Films that contain carbon, with calculated density of states near the Fermi level and work function

The table lists density of states near the Fermi level and work function for 6 films that contain carbon. All values were calculated with PBE in GPAW with local orbitals. The calculations use structures relaxed beforehand with PBEsol.

```
crystal        crystal structure    film  DOS within 0.2 eV of the Fermi level (states/eV per atom)  work function (eV)
Si2GeC(11-20)               P3m1   3.4 Å                                                      0.105                 4.4
Al2CS(11-20)                 R3m   8.5 Å                                                      0.248                 3.8
Si2C(001)                  Fd-3m  10.1 Å                                                      0.349                 3.9
Si3C(11-20)                  R3m   5.1 Å                                                      0.353                 4.9
ZrWC2(11-20)               P-6m2   9.1 Å                                                      0.616                 3.3
Co2C(100)                   Pnnm   6.5 Å                                                      1.352                 4.1
```

The density of states near the Fermi level does not follow the work function in any clear way in these data. Work function ranges from 3.3 eV for ZrWC2(11-20) to 4.9 eV for Si3C(11-20). Mean work function: 4.4 eV for the 3 crystals that contain silicon, 3.7 eV for the rest.